The table gives the Young's modulus and formation energy of 9 crystals that contain tin, all of which I computed at the PET-MAD-S 1.6 level using UPET.

| crystal | structure | Young's modulus (GPa) | formation energy (eV/atom) |
|---|---|---|---|
| SiGe2Sn | P-4m2 | 85 | 0.0624 |
| Cu2AuPdSn4 | P2/m | 68 | -0.1245 |
| Pt2SiSn | Pmc2_1 | 68 | -0.5365 |
| SnSeS | Imma | 63 | -0.4638 |
| ThSn3 | Cu3Au type | 58 | -0.4514 |
| NaSn3 | Cu3Au type | 43 | -0.0668 |
| CdCu2SnTe4 | Aem2 | 41 | -0.2285 |
| KSn3P3 | Pnma | 34 | -0.2663 |
| Au2SnTe3 | Imm2 | 33 | -0.0815 |

The formation energy ranges from -0.5365 eV/atom for Pt2SiSn to 0.0624 eV/atom for SiGe2Sn. I find no clear relation between the formation energy and the Young's modulus in this set.